## The maximum atomic spin moment, Poisson's ratio and shear modulus of crystals that contain silicon

This table covers 6 crystals that contain silicon. The maximum atomic spin moment, Poisson's ratio and shear modulus shown for each were computed with r2SCAN, and the runs were done in the unnamed code.

```
crystal         structure  max. spin moment of an atom (μB)  Poisson's ratio  shear modulus (GPa)
Mn2SiGe              P2_1                             2.431            0.230                   91
TiCrSiC3             P3m1                             1.857            0.390                   44
TiPtSi       half-Heusler                             0.208            0.311                   78
ZnFe2Co4Si         P4/nmm                             2.952            0.280                  108
Fe7RhRe4Si4         P-43m                             1.697            0.391                   63
ZnFe2Co4Si         P4/mmm                             2.973            0.277                  110
```

As a rule, the maximum atomic spin moment is larger where the shear modulus is higher, with some exceptions. One exception is TiPtSi, with a shear modulus of 78 GPa and a maximum atomic spin moment of 0.208 μB, compared with TiCrSiC3, with a shear modulus of 44 GPa and a maximum atomic spin moment of 1.857 μB. Its shear modulus is higher, but its maximum atomic spin moment is smaller.